# Computed Poisson's ratio, transverse speed of sound, mean nearest-neighbour distance and formation energy for crystals that contain vanadium

Calculations with PET-OMat-S in UPET yield the Poisson's ratio, transverse speed of sound, mean nearest-neighbour distance and formation energy of the 9 crystals that contain vanadium in the table.

| crystal | Poisson's ratio | transverse speed of sound (km/s) | mean nearest-neighbour distance (Å) | formation energy (eV/atom) |
|---|---|---|---|---|
| Ta3Nb2VN6 (P-6) | 0.2718 | 3.813 | 2.0736 | -1.074 |
| Ti2NbVCr2N6 (P-3m1) | 0.2892 | 4.486 | 2.0885 | -1.063 |
| NbVN2 (Pmm2) | 0.2198 | 5.576 | 2.1393 | -1.119 |
| NbVN2 (Imm2) | 0.2216 | 5.521 | 2.1405 | -1.136 |
| ZrV3Si4 (Pm) | 0.2715 | 4.078 | 2.4733 | -0.486 |
| TiVMnCo (P4mm) | 0.3148 | 3.328 | 2.5072 | -0.301 |
| VMnSbAs (P3m1) | 0.2658 | 2.323 | 2.5760 | -0.134 |
| TiVW2 (P2/m) | 0.3834 | 2.049 | 2.6589 | -0.034 |
| Hf2TiVMo8 (P-4m2) | 0.3691 | 2.417 | 2.7843 | 0.013 |

Crystals with a higher formation energy tend to have a lower transverse speed of sound. The tendency does not hold for Ti2NbVCr2N6 and Ta3Nb2VN6: the formation energy of Ti2NbVCr2N6 is higher (-1.063 eV/atom against -1.074 eV/atom), but its transverse speed of sound, 4.486 km/s, is higher than that of Ta3Nb2VN6, 3.813 km/s.

The mean formation energy is -1.098 eV/atom for the 4 crystals that contain niobium and -0.188 eV/atom for all others. Of the crystals listed, Hf2TiVMo8 has the highest formation energy, at 0.013 eV/atom, and NbVN2 (Imm2) the lowest formation energy, at -1.136 eV/atom.